### Crystals of four elements: volume per atom, density of states near the Fermi level and density

For 10 crystals of four elements, the volume per atom, density of states near the Fermi level and density were calculated with LDA in SIESTA and collected in the table below. The mean atomic mass in the table was not a result of the calculations but followed from the formula.

```
crystal     structure  volume per atom (Å³)  mean atomic mass (u)  DOS within 0.2 eV of the Fermi level (states/eV per atom)  density (g/cm³)
AlBSbN           P3m1                15.141                 43.39                                                       0.22            4.758
Sr2ZrNbO6      P4/mmm                13.264                 45.54                                                       0.20            5.701
BaSrNb2O6      P4/mmm                12.973                 50.68                                                       0.24            6.486
HfTiNb2C4        C2/m                10.895                 57.53                                                       0.31            8.768
Ni2PdIrSi4         Pm                12.857                 66.05                                                       0.24            8.530
BaCu2AsP         I4mm                18.567                 74.06                                                       0.44            6.624
VReTe2S2        P-6m2                18.792                 92.75                                                       0.55            8.195
TiSnPbC          Pmm2                21.197                 96.45                                                       0.58            7.556
TaWCN             R3m                10.518                 97.70                                                       0.32           15.425
GaInGeTe4       I-4m2                28.193                109.65                                                       0.53            6.458
```

Of all entries, TiSnPbC had the highest density of states near the Fermi level, at 0.58 states/eV per atom, and Sr2ZrNbO6 the lowest, at 0.20 states/eV per atom. Where the mean atomic mass was higher, the density of states near the Fermi level was mostly higher too. TaWCN and VReTe2S2 did not fit this. The mean atomic mass of TaWCN was higher (97.70 u against 92.75 u), but its density of states near the Fermi level, 0.32 states/eV per atom, was lower than the 0.55 states/eV per atom of VReTe2S2. Another exception was found for GaInGeTe4, which had a higher mean atomic mass than TiSnPbC (109.65 u and 96.45 u) but a density of states near the Fermi level that was lower (0.53 states/eV per atom and 0.58 states/eV per atom). The mean density of states near the Fermi level was 0.25 states/eV per atom for the 3 crystals that contain niobium and 0.41 states/eV per atom for the rest.